### Calculated band gaps for crystals that contain lanthanum

VASP 6.6.1 calculations at the rev-vdW-DF2 level provide the band gaps listed here for 11 crystals that contain lanthanum. All calculations start from structures relaxed with PBE. No calculation is involved in the mean atomic mass, which is taken from the formula.

| crystal | structure | mean atomic mass (u) | band gap (eV) |
|---|---|---|---|
| NaLaSn2O6 | I-42m | 50 | 1.691 |
| LaS | rock salt | 85 | 0.000 |
| La10Si3Ge3 | P-62m | 106 | 0.000 |
| LaYO3 | P-3m1 | 55 | 3.550 |
| RbKLa2S4 | C2/m | 66 | 2.606 |
| NaLaHf2O6 | I-42m | 61 | 3.901 |
| LaLuY2O6 | P3m1 | 59 | 3.917 |
| RbKLa2Te4 | C2/m | 114 | 1.664 |
| LaYAl2O6 | R32 | 38 | 4.513 |
| RbKLa2Se4 | C2/m | 90 | 2.255 |
| NaLaZr2O6 | I-42m | 44 | 3.663 |

Down the group, with all else equal, the band gap falls step by step: RbKLa2S4 2.606 eV, RbKLa2Se4 2.255 eV, RbKLa2Te4 1.664 eV. Where the band gap is larger, the mean atomic mass tends to be lower. Compared with NaLaSn2O6, NaLaHf2O6 has the larger band gap (3.901 eV against 1.691 eV), yet its mean atomic mass, at 61 u against 50 u, is higher. With almost equal band gap (1.691 eV for NaLaSn2O6, 1.664 eV for RbKLa2Te4), the two still differ clearly in mean atomic mass: 50 u and 114 u.